Surface energy, ionisation energy, electron affinity and minimum direct gap for films with (110) faces: calculated values

For 9 films with (110) faces, we calculated surface energy, ionisation energy, electron affinity and minimum direct gap with LDA as implemented in SIESTA 5.4.2, and the results are collected below.

| crystal | crystal structure | film | surface energy (J/m²) | ionisation energy (eV) | electron affinity (eV) | minimum direct gap (eV) |
|---|---|---|---|---|---|---|
| CuBr(110) | zinc blende | 10.1 Å | 0.2 | 5.379 | 4.18 | 1.2 |
| LiTeH(110) | Pmc2_1 | 7.4 Å | 0.2 | 5.226 | 2.66 | 2.6 |
| InCuTe2(110) | I-42d | 4.4 Å | 0.5 | 4.971 | 3.99 | 1.1 |
| InCuSe2(110) | I-42d | 6.1 Å | 0.5 | 5.455 | 4.73 | 1.0 |
| GaSb(110) | zinc blende | 12.8 Å | 0.7 | 4.556 | 4.12 | 0.7 |
| InAs(110) | zinc blende | 6.6 Å | 0.7 | 5.050 | 4.68 | 0.9 |
| CaH2(110) | fluorite | 11.4 Å | 0.8 | 2.694 | 2.49 | 0.2 |
| SiO2(110) | C222_1 | 4.3 Å | 0.8 | 8.735 | 3.02 | 5.7 |
| MgO(110) | rock salt | 13.4 Å | 2.7 | 4.600 | 2.39 | 2.2 |

If you compare crystals two at a time, the one with the larger minimum direct gap mostly also has the higher ionisation energy. The tendency does not hold for MgO(110) compared with InCuSe2(110). Although the minimum direct gap of MgO(110) is larger, at 2.2 eV against 1.0 eV, its ionisation energy of 4.600 eV is lower than the 5.455 eV of InCuSe2(110). At one end of the minimum direct gap range we find SiO2(110) with 5.7 eV, and at the other end CaH2(110) with 0.2 eV.